We calculated the ionisation energy, band gap and electron affinity of 8 films that contain yttrium. The method was PBEsol, and the program was GPAW 26.7.0. The results are in the table.

| crystal | crystal structure | film | ionisation energy (eV) | band gap (eV) | electron affinity (eV) |
|---|---|---|---|---|---|
| Y2O3(11-20) | P-3m1 | 3.6 Å | 4.60 | 2.9 | 1.7 |
| KY2AgO4(010) | C2/m | 5.1 Å | 3.23 | 1.2 | 2.0 |
| YClO(100) | P4/nmm | 3.9 Å | 7.28 | 5.1 | 2.2 |
| Y2ScInN4(110) | P4mm | 7.1 Å | 3.55 | 1.0 | 2.5 |
| YN(001) | rock salt | 9.7 Å | 3.22 | 0.2 | 3.1 |
| YVPb2O6(010) | Amm2 | 9.3 Å | 6.08 | 2.3 | 3.8 |
| YNbO4(010) | P2/c | 10.8 Å | 7.07 | 3.2 | 3.9 |
| YAsO4(110) | I4_1/amd | 7.5 Å | 7.60 | 3.5 | 4.1 |

A larger band gap generally went with a higher ionisation energy. This was a tendency, not a strict rule. The tendency failed for Y2O3(11-20) and YVPb2O6(010). Y2O3(11-20) had a larger band gap (2.9 eV against 2.3 eV). But its ionisation energy of 4.60 eV was lower than the 6.08 eV of YVPb2O6(010).